In the table that follows, 14 crystals of space group I-4 are listed together with their minimum direct gap, effective electron mass, maximum zone-centre phonon frequency without LO shift and minimum optical phonon frequency, as calculated with r2SCAN in the unnamed plane-wave code.

| crystal | minimum direct gap (eV) | electron mass (mₑ) | max. phonon at Γ, no LO shift (cm⁻¹) | min. optical phonon at Γ (cm⁻¹) |
|---|---|---|---|---|
| ScAsO4 | 5.4 | 0.85 | 974 | 63.1 |
| ScSbO4 | 4.4 | 1.30 | 916 | 54.8 |
| ZnBeGe2N4 | 2.9 | 0.26 | 765 | 201.9 |
| LiAgB2Se4 | 2.5 | 0.49 | 592 | 57.8 |
| Al5AsN4 | 2.4 | 0.35 | 674 | 208.6 |
| LiAl2AgTe4 | 2.4 | 0.21 | 327 | 41.2 |
| GaAgSnS4 | 2.0 | 0.25 | 354 | 55.0 |
| ZrSnS4 | 1.9 | 0.67 | 381 | 68.5 |
| Be2SiSnP4 | 1.5 | 0.33 | 598 | 139.6 |
| GaInCdTe4 | 1.5 | 0.14 | 209 | 48.5 |
| AlGaAg2Se4 | 1.3 | 0.13 | 349 | 26.3 |
| ZnCdSi2As4 | 1.3 | 0.10 | 394 | 63.4 |
| AlGaCu2Te4 | 1.1 | 0.23 | 303 | 60.6 |
| CdAgAuSiS4 | 1.1 | 0.18 | 494 | -36.6 |

In general, a larger minimum direct gap is accompanied by a larger effective electron mass, although the relation is not strict. An exception is provided by ZnBeGe2N4 and ZrSnS4. The minimum direct gap is larger for ZnBeGe2N4, at 2.9 eV compared with 1.9 eV, yet the effective electron mass of ZnBeGe2N4 is smaller, at 0.26 mₑ compared with 0.67 mₑ. Another deviation is observed for LiAl2AgTe4 and Be2SiSnP4. Of the two, the larger minimum direct gap belongs to LiAl2AgTe4, at 2.4 eV against 1.5 eV, whereas the effective electron mass of LiAl2AgTe4 is smaller, at 0.21 mₑ against 0.33 mₑ. The values of the effective electron mass extend from 0.10 mₑ, obtained for ZnCdSi2As4, up to 1.30 mₑ, obtained for ScSbO4. Of the crystals listed, 3 contain cadmium. Their mean effective electron mass is 0.14 mₑ, against 0.46 mₑ for the others. A negative entry in the table of phonon frequencies is to be read as an imaginary frequency. Where one occurs, the structure is not stable in this form.